Volume per atom, elastic constant C11 and shear modulus in a set of crystals with the Heusler structure that contain molybdenum

The values in the following table are volume per atom, elastic constant C11 and shear modulus for 11 crystals with the Heusler structure that contain molybdenum, all computed with PBE in VASP.

| crystal | volume per atom (Å³) | C11 (GPa) | shear modulus (GPa) |
|---|---|---|---|
| Ta2OsMo | 16.4 | 495.89 | 133.57 |
| TaWMo2 | 16.4 | 448.81 | 113.59 |
| NbWMo2 | 16.3 | 444.95 | 111.07 |
| RuWMo2 | 15.5 | 362.21 | 86.10 |
| Ti2PtMo | 15.5 | 345.50 | 88.93 |
| Ta2CoMo | 15.7 | 340.88 | 90.71 |
| TiTaMo2 | 16.4 | 283.42 | 45.23 |
| TiNbMo2 | 16.3 | 282.31 | 41.92 |
| AlFe2Mo | 12.5 | 258.14 | 62.11 |
| NbNiMo2 | 15.2 | 229.04 | 42.02 |
| AlNi2Mo | 12.9 | 207.97 | 40.43 |

Averaged over the 4 crystals that contain tantalum, the volume per atom is 16.2 Å³. For the rest it is 14.9 Å³. In most pairs of crystals, the one with the higher elastic constant C11 also has the larger volume per atom. For RuWMo2 and TiTaMo2 the order is different: RuWMo2 has the higher elastic constant C11 (362.21 GPa versus 283.42 GPa), while its volume per atom (15.5 Å³) is smaller than that of TiTaMo2 (16.4 Å³).